The table lists 7 crystals of space group Cm with their estimated Vickers hardness, mean nearest-neighbour distance, maximum zone-centre phonon frequency without LO shift and density, calculated with MACE-MPA-0 in MACE 0.3.16.

| crystal | estimated Vickers hardness (GPa) | mean nearest-neighbour distance (Å) | max. phonon at Γ, no LO shift (cm⁻¹) | density (g/cm³) |
|---|---|---|---|---|
| AlGa2In3Sb6 | 3.2 | 2.74 | 283 | 5.2 |
| Al4Ga2As5P | 5.2 | 2.45 | 390 | 3.9 |
| GaIn4Sb4As | 2.9 | 2.73 | 216 | 5.4 |
| Si13Ge | 7.3 | 2.37 | 418 | 2.5 |
| Al2GaInSb4 | 3.5 | 2.70 | 285 | 4.8 |
| AlGa5As2P4 | 6.4 | 2.39 | 408 | 4.1 |
| Al3In2As4P | 4.4 | 2.47 | 404 | 4.3 |

The maximum zone-centre phonon frequency without LO shift ranges from 216 cm⁻¹ for GaIn4Sb4As to 418 cm⁻¹ for Si13Ge. A higher maximum zone-centre phonon frequency without LO shift tends to go with a higher estimated Vickers hardness in this table. Al3In2As4P and Al4Ga2As5P go against this tendency: Al3In2As4P has the higher maximum zone-centre phonon frequency without LO shift (404 cm⁻¹ against 390 cm⁻¹), yet its estimated Vickers hardness, 4.4 GPa, is lower than that of Al4Ga2As5P, 5.2 GPa. Whether every crystal listed here can actually be made is not settled by these calculations, and some are purely hypothetical.